Computed density, formation energy, Young's modulus and bulk modulus for crystals that contain hafnium

For 12 crystals that contain hafnium I have computed the density, formation energy, Young's modulus and bulk modulus with PET-MAD-S 1.6, using UPET. The results are collected in the table below.

| crystal | structure | density (g/cm³) | formation energy (eV/atom) | Young's modulus (GPa) | bulk modulus (GPa) |
|---|---|---|---|---|---|
| Ca2ZrHfTe6 | P2_1/c | 5.948 | -1.2931 | 57.6 | 44.0 |
| Hf4AlGa | P4/nbm | 11.283 | -0.3969 | 142.3 | 91.8 |
| Hf3S4 | C2/m | 8.128 | -1.6774 | 134.9 | 101.3 |
| ZrHf3In6Au6 | I-42m | 13.135 | -0.3184 | 89.2 | 106.1 |
| HfTiAl4 | F-43m | 5.641 | -0.4385 | 222.8 | 110.3 |
| Hf3TaSiGe | Aem2 | 12.501 | -0.6830 | 225.2 | 139.3 |
| HfC | P6_3/mmc | 10.601 | -0.8752 | 266.1 | 170.7 |
| HfC | NiAs type | 11.950 | -0.5704 | 289.6 | 196.8 |
| Zr6HfCN6 | Cm | 7.977 | -1.8730 | 346.2 | 207.9 |
| ZrHf5C6 | C2/m | 11.588 | -1.1102 | 407.4 | 214.6 |
| Zr2HfTiN4 | Cccm | 8.461 | -1.9399 | 338.4 | 219.6 |
| Hf2Ta2WC5 | Imm2 | 14.054 | -0.7192 | 311.7 | 258.0 |

Of the crystals in the table, ZrHf5C6 has the highest Young's modulus, 407.4 GPa, and Ca2ZrHfTe6 the lowest, 57.6 GPa. I find that bulk modulus and Young's modulus tend to rise together: where the bulk modulus is higher, the Young's modulus is usually higher as well. A counterexample: ZrHf3In6Au6 (bulk modulus 106.1 GPa, Young's modulus 89.2 GPa) and Hf4AlGa (bulk modulus 91.8 GPa, Young's modulus 142.3 GPa). The bulk modulus of ZrHf3In6Au6 is higher, yet its Young's modulus is lower. I have separated the 5 crystals that contain carbon from the rest. Their mean Young's modulus is 324.2 GPa, against 172.9 GPa for the others.